**Computed maximum atomic spin moment and formation energy of selected crystals that contain ruthenium**

Below are the maximum atomic spin moment and formation energy of 13 crystals that contain ruthenium. They were calculated, not measured. The method was PBE, and the program was VASP 6.6.1.

| crystal | structure | max. spin moment of an atom (μB) | formation energy (eV/atom) |
|---|---|---|---|
| Ni4RuW10 | P4_2/mnm | 0.00 | 0.05 |
| Zn7Co8RuSb8 | Fm-3m | 0.00 | -0.16 |
| NiRu3Ge6 | P-4c2 | 0.00 | -0.22 |
| Al5Co2PtRu2 | P4mm | 0.36 | -0.70 |
| ScRu2BiO6 | R3 | 0.75 | -1.47 |
| LaScRu2O6 | R3 | 0.79 | -2.09 |
| Ca2NbRuO6 | P4/mmm | 0.87 | -2.33 |
| SrCaRu2O6 | Fm-3m | 1.21 | -1.74 |
| Na2RuO3 | C2/m | 1.42 | -1.34 |
| MnRuSi2Ge2 | Cmce | 1.57 | -0.18 |
| Mn2Ru3 | Immm | 1.85 | 0.08 |
| MnRu3 | P4/mmm | 2.55 | 0.05 |
| TiMn4Ru12Re12 | I-43m | 3.45 | -0.02 |

No clear tendency links the formation energy to the maximum atomic spin moment here. The mean maximum atomic spin moment is 2.35 μB for the 4 crystals that contain manganese. For the rest it is 0.60 μB.